### Results for crystals that contain manganese: net spin moments per atom

The values below are net spin moments per atom of 10 crystals that contain manganese, computed with LDA as implemented in FLEUR. Before these calculations, all structures had been relaxed with PBE. The mean atomic mass requires no calculation beyond the formula itself.

| crystal | mean atomic mass (u) | net moment per atom (μB) |
|---|---|---|
| MnCoPt2 (Pmmm) | 126 | 0.00 |
| Ti2MnOs (Heusler) | 85 | 0.10 |
| MnCu2SnO4 (I-42m) | 46 | 0.57 |
| Mn6AlGaC2 (Fm-3m) | 45 | 0.74 |
| Mn2N (Pbcn) | 41 | 1.13 |
| MnHgS2 (P-4m2) | 80 | 1.24 |
| MnInPt (P6_3/mmc) | 122 | 1.27 |
| HfMnFe4O8 (F-43m) | 42 | 1.50 |
| CaMn3Te4 (P-3m1) | 89 | 1.55 |
| MnFeCo2 (Cmm2) | 57 | 1.76 |

The largest net spin moment per atom in the table belongs to MnFeCo2 (1.76 μB), the smallest to MnCoPt2 (0.00 μB). No clear tendency links the mean atomic mass of these crystals to their net spin moment per atom.